The table below holds 9 crystals with the cubic perovskite structure. Its columns give the mean nearest-neighbour distance and Debye temperature. The values come from calculations with LDA in CP2K 2026.2.

| crystal | mean nearest-neighbour distance (Å) | elastic Debye temperature (K) |
|---|---|---|
| RbCdBr3 | 2.92 | 185 |
| CsCdCl3 | 2.79 | 231 |
| TlBiO3 | 2.29 | 327 |
| CsBiO3 | 2.35 | 375 |
| RbBiO3 | 2.30 | 418 |
| AlInO3 | 1.97 | 604 |
| RbAsO3 | 2.09 | 650 |
| LaAlO3 | 2.03 | 713 |
| YAlO3 | 1.97 | 828 |

A larger mean nearest-neighbour distance usually means a lower Debye temperature in this table. The link is a tendency, not an exact one. Compare LaAlO3 with AlInO3. The mean nearest-neighbour distance of LaAlO3 is larger, 2.03 Å against 1.97 Å. But the Debye temperature of LaAlO3 is higher, 713 K against 604 K.